## Table: minimum direct gaps of crystals of space group R3

Entries: 16 crystals of space group R3. Columns: minimum direct gaps, as calculated with RPBE in GPAW 26.7.0. Geometries come from an earlier relaxation with PBE. Mean atomic mass comes from the formula alone, not from the calculations.

```
crystal     minimum direct gap (eV)  mean atomic mass (u)
LuSc2AlO6                       4.5                 38.79
Sc3GaO6                         4.4                 30.06
Li2TaNbO6                       4.1                 38.37
Al3InO6                         3.7                 29.18
Li2TaSbO6                       3.3                 41.26
ScAl2BiO6                       3.1                 40.39
KLiTa2O6                        2.8                 50.39
GaIn2BiO6                       2.4                 60.43
LiTaNbAgO6                      2.3                 48.47
MgSO                            2.2                 24.12
MgZnSn2O6                       2.1                 42.31
AlIn3O6                         1.7                 46.74
Li2TaNbS6                       1.3                 48.01
HfTiInCuO6                      1.1                 50.07
LaFe2BiO6                       1.0                 55.56
Li2TaNbSe6                      0.9                 76.16
```

In most cases a higher mean atomic mass comes with a smaller minimum direct gap. Not every pair follows this. For Li2TaSbO6 the mean atomic mass is 41.26 u, for MgSO it is 24.12 u, yet the minimum direct gap of Li2TaSbO6, at 3.3 eV, is larger than the 2.2 eV of MgSO.

Li2TaNbS6 and GaIn2BiO6 give one more exception. Although the mean atomic mass of GaIn2BiO6 is higher (60.43 u compared with 48.01 u), the minimum direct gap of GaIn2BiO6 is larger: 2.4 eV compared with 1.3 eV for Li2TaNbS6. Of all entries, LuSc2AlO6 has the largest minimum direct gap at 4.5 eV, while Li2TaNbSe6 has the smallest at 0.9 eV.